Using VASP with PBEsol, the mean nearest-neighbour distance and density of states near the Fermi level were calculated for 7 films with (001) faces, and the results are gathered in the table.

```
crystal        crystal structure                     film  mean nearest-neighbour distance (Å)  DOS within 0.2 eV of the Fermi level (states/eV per atom)
TiC(001)               rock salt                    4.3 Å                                 2.09                                                       0.22
ZrHfN2(001)             I4_1/amd                    9.0 Å                                 2.19                                                       0.39
Mg3Cu2O5(001)                  –  10 Å, Cu at the surface                                 2.10                                                       0.49
CrSb2(001)                  Pnnm                    7.8 Å                                 2.64                                                       0.67
Nb5Te4(001)                 I4/m                    5.4 Å                                 2.71                                                       0.74
VNi2(001)                   Immm                   15.0 Å                                 2.47                                                       1.10
CoRh(001)                   C2/m                    4.3 Å                                 2.48                                                       1.64
```

The largest mean nearest-neighbour distance in the table belongs to Nb5Te4(001) (2.71 Å), and the smallest to TiC(001) (2.09 Å). The mean nearest-neighbour distance and the density of states near the Fermi level tend to rise together, with a larger mean nearest-neighbour distance generally accompanied by a higher density of states near the Fermi level. Still, there are departures from the trend, such as CrSb2(001) and VNi2(001). Here CrSb2(001) has the larger mean nearest-neighbour distance, at 2.64 Å against 2.47 Å, while its density of states near the Fermi level is lower, at 0.67 states/eV per atom against 1.10 states/eV per atom.